For 11 crystals that contain carbon I ran SevenNet-0 calculations in SevenNet. The table shows the resulting formation energy and volume per atom. The average atomic mass is fixed by the formula, so it doesn't depend on the calculations.

| crystal | formation energy (eV/atom) | volume per atom (Å³) | mean atomic mass (u) |
|---|---|---|---|
| Si8Pb5C (R3m) | 0.4236 | 22.99 | 91 |
| WMoC2 (P-6m2) | -0.0923 | 10.51 | 76 |
| NbWC2 (Imm2) | -0.1172 | 11.15 | 75 |
| TiCr2WC2 (P4mm) | -0.3953 | 10.90 | 60 |
| V2AlC (P6_3/mmc) | -0.5499 | 12.07 | 35 |
| ScHfC2 (R-3m) | -0.7154 | 12.84 | 62 |
| Ti2NbC3 (P-3m1) | -0.8113 | 10.63 | 37 |
| HfTi2C3 (P-3m1) | -0.9086 | 11.06 | 52 |
| Zr4CN3 (Pm-3m) | -1.5321 | 12.52 | 52 |
| Ti7C2N5 (C2/m) | -1.5774 | 9.73 | 31 |
| Zr2CO (Fd-3m) | -1.7606 | 12.70 | 53 |

Of all the entries, Si8Pb5C comes out with the highest formation energy (0.4236 eV/atom), while the lowest formation energy belongs to Zr2CO (-1.7606 eV/atom). Crystals with a higher mean atomic mass mostly have a higher formation energy as well, though not in every case. It doesn't hold for every pair. For Zr2CO I get a mean atomic mass of 53 u and a formation energy of -1.7606 eV/atom, for V2AlC a mean atomic mass of 35 u and a formation energy of -0.5499 eV/atom, so Zr2CO has the higher mean atomic mass but its formation energy is lower. Averaged over the 3 crystals that contain tungsten, the formation energy is -0.2016 eV/atom. For the rest it is -0.9290 eV/atom.